Young's modulus and maximum zone-centre phonon frequency without LO shift of crystals that contain tungsten: calculated values

For 14 crystals that contain tungsten, the Young's modulus and maximum zone-centre phonon frequency without LO shift were calculated with PET-OMat-S, using UPET. The results are collected in the following table. The column with the mean atomic mass did not come from the calculations but from the formulas.

| crystal | structure | Young's modulus (GPa) | max. phonon at Γ, no LO shift (cm⁻¹) | mean atomic mass (u) |
|---|---|---|---|---|
| TiWO5 | Pmn2_1 | 161 | 942.18 | 45 |
| Rb2WO4 | spinel | 45 | 868.08 | 60 |
| Ta3WO8 | Cmmm | 248 | 729.80 | 71 |
| WMo3N4 | P3m1 | 517 | 611.67 | 66 |
| VW3Si8 | C2/m | 369 | 427.84 | 69 |
| TiWSi4 | Amm2 | 182 | 410.67 | 57 |
| Ti2W2Si3Ge | Pmm2 | 191 | 409.84 | 78 |
| TiAlCoW | Pmmm | 160 | 388.48 | 79 |
| Al3Ru3W2 | P-6m2 | 168 | 376.65 | 94 |
| Al5RhWMo | P4/mmm | 173 | 352.70 | 65 |
| NbW8 | I4/mmm | 327 | 246.83 | 174 |
| WMo6 | C2/m | 302 | 245.79 | 109 |
| W4Mo3 | Fmmm | 339 | 236.31 | 146 |
| TaAgW2 | Cmm2 | 95 | 188.99 | 164 |

The values of the Young's modulus were scattered without a clear pattern when set against the mean atomic mass.